Table of density and minimum optical phonon frequency for crystals that contain manganese

For this report I calculated the density and minimum optical phonon frequency of 9 crystals that contain manganese with SevenNet-l3i5, using SevenNet, and the results are collected in the table. The mean atomic mass follows from the formula of each crystal and was not obtained from the calculations.

| crystal | structure | mean atomic mass (u) | density (g/cm³) | min. optical phonon at Γ (cm⁻¹) |
|---|---|---|---|---|
| MnNi2Pt | Pmmm | 91.85 | 12.2 | 68.6 |
| Mn3FeSb4 | P2/m | 88.46 | 7.6 | 45.7 |
| MnRu2Si | Heusler | 71.29 | 9.1 | 158.1 |
| MnAg2N2 | P-3m1 | 59.74 | 8.2 | −70.8 |
| MnFe5Co | Cm | 56.16 | 8.2 | 130.8 |
| La2MnFeO6 | P4/mmm | 48.46 | 6.5 | −68.8 |
| NaMn2InS4 | I-42m | 46.99 | 3.2 | 78.7 |
| MnSi2 | fluorite | 37.04 | 4.4 | 238.0 |
| MnFeAs2O6 | R3m | 35.66 | 4.4 | −195.6 |

For these crystals, knowing the density does not tell me much about the minimum optical phonon frequency. I split the table into the 4 crystals that contain iron and the rest. The first group has a mean minimum optical phonon frequency of −22.0 cm⁻¹, the second one of 94.5 cm⁻¹.

A note on reading the table: I wrote imaginary frequencies with a minus sign, so any negative value means the structure is unstable in this form.